Data on distance to the site's neighbours and gap between filled and empty levels for point defects in crystals that contain hafnium

We report the calculated distance to the site's neighbours and gap between filled and empty levels of 8 point defects in crystals that contain hafnium. All values come from r2SCAN runs in VASP 6.6.1.

```
crystal        crystal structure                             defect  mean distance to neighbours (Å)  gap between filled and empty levels (eV)
HfPN3                       Amm2         As-doped, cell of 30 atoms                            1.814                                      1.13
ZrHfGe2O8                    I-4                           12.5% Ga                            1.857                                      0.00
ZrHf3O8                    P-4m2                           16.7% Ta                            1.992                                      0.35
Ba2HfPbO6                  Fm-3m         Sb-doped, cell of 40 atoms                            2.029                                      0.00
Ba4Zr2HfTiO12               I4mm                            4.17% N                            2.136                                      0.98
HfTiS4                      Cmmm          V-doped, cell of 24 atoms                            2.385                                      0.00
HfS2                           –  Se-doped, sheet, cell of 36 atoms                            2.672                                      1.64
HfCu2Te3                    C2/m         Zn-doped, cell of 24 atoms                            2.845                                      0.00
```

The gap between filled and empty levels varies without a discernible dependence on the distance to the site's neighbours.